We calculated the formation energy and band gap of 9 crystals that contain gallium with PBEsol, using Quantum ESPRESSO, and list them in the following table.

| crystal | formation energy (eV/atom) | band gap (eV) |
|---|---|---|
| AlGa5Sb4As2 (Cm) | -0.171 | 0.00 |
| AlGaIn2Se6 (P-6m2) | -0.456 | 0.00 |
| GaIn2AuP4 (Pmm2) | -0.081 | 0.00 |
| Ga4In2Sb3N3 (Cm) | 0.035 | 0.00 |
| Al3Ga2Sb5 (Imm2) | -0.119 | 0.77 |
| AlGa3As2P2 (R3m) | -0.378 | 1.10 |
| ScGa3In2N6 (Cm) | -0.563 | 1.13 |
| Al2Ga2AsP3 (P3m1) | -0.443 | 1.31 |
| Y3Al2GaN6 (P3m1) | -1.203 | 1.43 |

Averaged over the 4 crystals that contain indium, the band gap is 0.28 eV, against 0.92 eV for the rest. A higher formation energy mostly goes with a smaller band gap, though not in every case. Compared with AlGaIn2Se6, Al3Ga2Sb5 has a higher formation energy (-0.119 eV/atom versus -0.456 eV/atom) and yet a larger band gap (0.77 eV versus 0.00 eV).